Exercise: mean nearest-neighbour distance and Young's modulus for crystals of space group F-43m that contain cadmium

The table holds calculated mean nearest-neighbour distance and Young's modulus for 11 crystals of space group F-43m that contain cadmium. The method was PBE, and the program was VASP.

| crystal | mean nearest-neighbour distance (Å) | Young's modulus (GPa) |
|---|---|---|
| ZnAl4CdO8 | 1.958 | 206.88 |
| MgGa4CdO8 | 2.032 | 164.53 |
| MgIn4CdO8 | 2.159 | 133.00 |
| ZnIn4CdO8 | 2.158 | 130.53 |
| Cd4SiSnO8 | 1.965 | 97.56 |
| LiMgCdPd | 2.821 | 62.70 |
| Na2CdSi | 3.018 | 38.67 |
| Na2CdGe | 3.068 | 35.02 |
| Li2CdPt | 2.766 | 31.70 |
| Li4ZnCdCl8 | 2.445 | 30.35 |
| NaGaCd2 | 3.080 | 18.70 |

NaGaCd2 has the largest mean nearest-neighbour distance in the table, 3.080 Å. The smallest mean nearest-neighbour distance belongs to ZnAl4CdO8, with 1.958 Å. The mean nearest-neighbour distance and the Young's modulus mostly move in opposite ways. A crystal with a larger mean nearest-neighbour distance usually has a lower Young's modulus. The trend fails for Na2CdSi and Li4ZnCdCl8. Their mean nearest-neighbour distance values are 3.018 Å and 2.445 Å. Their Young's modulus values are 38.67 GPa and 30.35 GPa. The Young's modulus of Na2CdSi is higher, although its mean nearest-neighbour distance is larger. The tendency fails for MgIn4CdO8 and Cd4SiSnO8 too. For MgIn4CdO8, the mean nearest-neighbour distance is 2.159 Å. For Cd4SiSnO8, it is 1.965 Å. So MgIn4CdO8 has the larger mean nearest-neighbour distance. But the Young's modulus of MgIn4CdO8 is 133.00 GPa, and that of Cd4SiSnO8 is 97.56 GPa. The Young's modulus of MgIn4CdO8 is therefore higher. A similar mean nearest-neighbour distance does not mean a similar Young's modulus. ZnAl4CdO8 and Cd4SiSnO8 show this. Their mean nearest-neighbour distance values are 1.958 Å and 1.965 Å. Their Young's modulus values are 206.88 GPa and 97.56 GPa.